Below you'll find maximum zone-centre phonon frequency without LO shift, elastic constant C13 and transverse speed of sound of 10 crystals of space group P4mm, as calculated with PET-MAD-S 1.6 in UPET 0.3.1.

```
crystal      max. phonon at Γ, no LO shift (cm⁻¹)  C13 (GPa)  transverse speed of sound (km/s)
TiNbPtRu                                      277      165.3                             2.208
Ca4AlBi                                       229       21.9                             2.247
NbPtIrRu                                      223      174.0                             2.331
TiTaGe2                                       324       78.5                             2.439
MgZrInRu                                      288       64.6                             2.536
ZnIrRuSn                                      223      134.5                             2.575
TaWSi2Ge2                                     336       84.2                             3.658
Ti3Nb2Al11                                    362       70.1                             4.083
Ta2Mo2Si7Ge                                   407       65.2                             4.380
YSc2InN4                                      608      104.2                             4.555
```

Mean maximum zone-centre phonon frequency without LO shift: 253 cm⁻¹ for the 4 crystals that contain ruthenium, 378 cm⁻¹ for all the others. In general, a higher maximum zone-centre phonon frequency without LO shift comes with a higher transverse speed of sound in this table. TiNbPtRu goes against this: its maximum zone-centre phonon frequency without LO shift is higher than that of ZnIrRuSn (277 cm⁻¹ against 223 cm⁻¹), yet its transverse speed of sound is lower, 2.208 km/s against 2.575 km/s.